## Table of densities for crystals of space group R3m

Listed here are densities for 19 crystals of space group R3m. They were obtained from calculations with the chgnet package at the CHGNet 0.3.0+D3(BJ) level. The mean atomic mass is not a calculated quantity. It follows directly from the chemical formula.

| crystal | density (g/cm³) | mean atomic mass (u) |
|---|---|---|
| AlIn3As4 | 5.2 | 83.9 |
| GaAlSb2 | 5.0 | 85.1 |
| In4Se3S | 5.3 | 91.0 |
| MgZnSeS | 3.7 | 50.2 |
| Ga2TeSe | 5.4 | 86.5 |
| InSe | 5.5 | 96.9 |
| AlCuS2 | 3.6 | 38.7 |
| Zn3Cd2O5 | 6.0 | 50.1 |
| WSeS | 8.8 | 98.3 |
| Mg2SeS | 2.8 | 39.9 |
| BiSb3Te6 | 7.0 | 134.0 |
| AlInP2 | 3.8 | 50.9 |
| MoSe2 | 7.1 | 84.6 |
| GaIn3P4 | 4.7 | 67.3 |
| ZnSiN2 | 4.8 | 30.4 |
| InS | 4.7 | 73.4 |
| Al2SeS | 3.2 | 41.2 |
| ZrSnPb2O6 | 8.3 | 72.0 |
| AlInAs2 | 4.8 | 72.9 |

A higher mean atomic mass mostly goes with a higher density in this set. In4Se3S and ZrSnPb2O6 do not follow this tendency. In4Se3S has the higher mean atomic mass (91.0 u against 72.0 u), but its density (5.3 g/cm³) is lower than that of ZrSnPb2O6 (8.3 g/cm³). The volume per atom of In4Se3S is 28.27 Å³, against 14.44 Å³ for ZrSnPb2O6. This outweighs the heavier atoms of In4Se3S, so In4Se3S is the less dense of the two, density being mean atomic mass over volume per atom. With almost equal mean atomic masses, 73.4 u for InS and 72.0 u for ZrSnPb2O6, the two crystals differ clearly in density, at 4.7 g/cm³ and 8.3 g/cm³. The density ranges from 2.8 g/cm³ for Mg2SeS to 8.8 g/cm³ for WSeS. A mean density of 4.3 g/cm³ is found for the 6 crystals that contain aluminium, and one of 5.7 g/cm³ for the rest.